Crystals of space group P4mm that contain oxygen: band gaps

I calculated the band gaps of 11 crystals of space group P4mm that contain oxygen with LDA+U in GPAW, and the table below lists the results. Geometries: relaxed earlier with r2SCAN+rVV10, then kept fixed for these calculations. The mean atomic mass is not a result of the calculations. It follows from the formula.

| crystal | mean atomic mass (u) | band gap (eV) |
|---|---|---|
| CuSnO2 | 53.6 | 0.00 |
| CdSnO2 | 65.8 | 0.32 |
| MgSnO2 | 43.8 | 1.50 |
| ZnSnO2 | 54.0 | 1.40 |
| MgCdPb2O4 | 76.9 | 1.02 |
| GaCuO2 | 41.3 | 0.00 |
| V2TeI2O | 83.2 | 0.00 |
| CdCuPb2O4 | 81.8 | 0.00 |
| GaAuO2 | 74.7 | 0.00 |
| GeSnO2 | 55.8 | 0.56 |
| ZnCdPb2O4 | 82.0 | 0.91 |

The mean atomic mass hardly separates CdCuPb2O4 from ZnCdPb2O4 (81.8 u against 82.0 u), while the band gap does: 0.00 eV against 0.91 eV. I checked whether the band gap tracks the mean atomic mass, and in this set it does not in any clear way. I split the table: the 3 crystals that contain copper average 0.00 eV in band gap, the remaining ones 0.71 eV.